Crystals of space group P-4m2 compared by density and volume per atom

Using VASP and PBE, the density and volume per atom were calculated for 17 crystals of space group P-4m2, as listed in the table below. The column for the mean atomic mass is taken from the formula rather than from the calculations.

```
crystal   density (g/cm³)  volume per atom (Å³)  mean atomic mass (u)
AlGa5Sb6             5.10                 30.03                    92
Mg5NiTe6             4.04                 32.38                    79
In2BiSb              6.06                 38.37                   140
Ga4As3P              4.83                 22.99                    67
LaLu2N3              8.08                 18.19                    88
Sb2Se3               5.98                 26.67                    96
Li                   0.57                 20.21                     7
Ge3N                 5.36                 17.95                    58
Na3H2                0.80                 29.39                    14
KNd2Sb3              6.06                 31.62                   115
Hf2W2TeS            11.74                 20.84                   147
Si3Sn2               4.95                 21.60                    64
Dy3GaS2              6.51                 26.43                   104
K2Hf3                5.38                 37.86                   123
Al3BAs2              2.81                 23.83                    40
Sn2SeS3              5.09                 22.42                    69
Lu3F2                9.37                 19.95                   113
```

Crystals with a higher density mostly have a higher mean atomic mass as well. LaLu2N3 does not fit this tendency. Its density is higher than that of K2Hf3 (8.08 g/cm³ against 5.38 g/cm³), yet its mean atomic mass is lower (88 u against 123 u). Although the atoms in K2Hf3 weigh more on average than those in LaLu2N3, K2Hf3 has the lower density. Each atom in K2Hf3 occupies 37.86 Å³, compared with 18.19 Å³ in LaLu2N3, and because density is mean atomic mass divided by volume per atom, the larger volume decides the matter. Of all the crystals listed, Hf2W2TeS comes out with the highest density (11.74 g/cm³), while Li has the lowest (0.57 g/cm³).